Calculations with PBEsol+DMFT in w2dynamics have given us the quasiparticle mass enhancement, maximum instantaneous d-shell moment, Sommerfeld coefficient and maximum lasting d-shell moment of 8 crystals of three elements, which are set out in the table below. Before these calculations, the crystal structures had been relaxed with r2SCAN. The calculations assume a paramagnet at 600 K.

| crystal | structure | mass enhancement | max. instantaneous moment of a d shell (μB) | Sommerfeld coefficient γ (mJ/(K²·mol of atoms)) | max. lasting moment of a d shell (μB) |
|---|---|---|---|---|---|
| Al3NiCu2 | P-3m1 | 1.04 | 0.9 | 0.5 | 0.017 |
| In3NiAg | P3m1 | 1.11 | 0.9 | 0.7 | 0.012 |
| HfTiPd6 | P4/mmm | 1.27 | 1.6 | 0.8 | 0.329 |
| TiGa3N4 | Pm-3m | 1.46 | 1.4 | 1.0 | 0.286 |
| CuPtMo2 | Pmm2 | 1.10 | 1.8 | 1.6 | 0.121 |
| GaNi9Ge2 | P-3m1 | 1.61 | 1.0 | 3.6 | 0.128 |
| V6SiSn | Pm-3 | 1.34 | 1.9 | 5.9 | 0.336 |
| Co6NiRu | Pmm2 | 2.06 | 1.6 | 12.6 | 0.803 |

The largest maximum lasting d-shell moment in the table belongs to Co6NiRu (0.803 μB), and the smallest to In3NiAg (0.012 μB). As the Sommerfeld coefficient becomes larger, the maximum lasting d-shell moment generally becomes larger as well, though a few crystals may depart from this pattern. This tendency does not hold everywhere. CuPtMo2 has a larger Sommerfeld coefficient than HfTiPd6 (1.6 mJ/(K²·mol of atoms) against 0.8 mJ/(K²·mol of atoms)), yet its maximum lasting d-shell moment of 0.121 μB is smaller than the 0.329 μB of HfTiPd6.